For 10 crystals with the hcp structure the table gives lattice parameter c and density of states near the Fermi level. The numbers were calculated with rev-vdW-DF2, run in CP2K.

```
crystal	c (Å)	DOS within 0.2 eV of the Fermi level (states/eV per atom)
Pd	4.6074	2.4
Lu	5.3709	1.7
Ta	5.1204	1.3
Ti	4.6173	1.1
Re	4.4616	0.8
Hf	5.0822	0.8
Sb	5.4284	0.7
Os	4.3245	0.6
In	5.4255	0.5
Al	4.8051	0.4
```

Looking at density of states near the Fermi level, the range runs from 0.4 states/eV per atom for Al up to 2.4 states/eV per atom for Pd. There is no clear pattern between density of states near the Fermi level and lattice parameter c across these crystals.